# Crystals that contain sulfur: calculated effective electron mass and minimum direct gap

Here you find 9 crystals that contain sulfur with their effective electron mass and minimum direct gap, each calculated with vdW-DF-cx in SIESTA. The structures come from an earlier relaxation with PBE+D3(BJ), not with the method used here.

| crystal | structure | electron mass (mₑ) | minimum direct gap (eV) |
|---|---|---|---|
| AlInS3 | Cm | 0.40 | 1.85 |
| ZrHfSnS6 | P3m1 | 0.52 | 1.44 |
| Ga3SeS2 | C2/m | 0.16 | 1.26 |
| Al8Te3Se3S2 | P3m1 | 0.54 | 1.25 |
| W3MoSe5S3 | P3m1 | 0.61 | 1.12 |
| GaInS2 | P-6m2 | 0.16 | 1.02 |
| Sn5Se3S7 | Cm | 0.32 | 0.92 |
| Ti2Sn3S10 | C2/m | 0.87 | 0.66 |
| In2SeS | Cm | 0.10 | 0.51 |

The effective electron mass is largest for Ti2Sn3S10, at 0.87 mₑ, and smallest for In2SeS, at 0.10 mₑ. This set of crystals shows no clear link between minimum direct gap and effective electron mass.

Ga3SeS2 (1.26 eV) and Al8Te3Se3S2 (1.25 eV) hardly differ in minimum direct gap. Their effective electron mass values, 0.16 mₑ and 0.54 mₑ, differ clearly. The 3 crystals that contain indium have a mean effective electron mass of 0.22 mₑ. The others average 0.50 mₑ.